For 13 crystals with the rutile structure, the table gives the band gaps as calculated with r2SCAN in GPAW. The structures come from a prior relaxation with PBEsol. Only the mean atomic mass derives from the formula itself, not from the calculations.

| crystal | band gap (eV) | mean atomic mass (u) |
|---|---|---|
| SnS2 | 0.000 | 60.94 |
| PtO2 | 0.000 | 75.69 |
| FeF2 | 1.248 | 31.28 |
| PdO2 | 0.000 | 46.14 |
| HfO2 | 4.561 | 70.16 |
| OsSe2 | 0.000 | 116.06 |
| GeO2 | 2.209 | 34.88 |
| MgF2 | 8.042 | 20.77 |
| SiO2 | 6.441 | 20.03 |
| WS2 | 0.000 | 82.65 |
| TiO2 | 2.248 | 26.62 |
| CO2 | 1.034 | 14.67 |
| RhO2 | 0.000 | 44.97 |

The data show a broad trend in which the mean atomic mass is lower where the band gap is larger. The tendency does not hold for HfO2 and CO2. With a band gap of 4.561 eV, HfO2 exceeds CO2 (1.034 eV) in this respect, but its mean atomic mass of 70.16 u is higher than that of CO2, which is 14.67 u. Along CO2 1.034 eV, SiO2 6.441 eV, GeO2 2.209 eV, one element descends its group, while the band gap follows no consistent direction.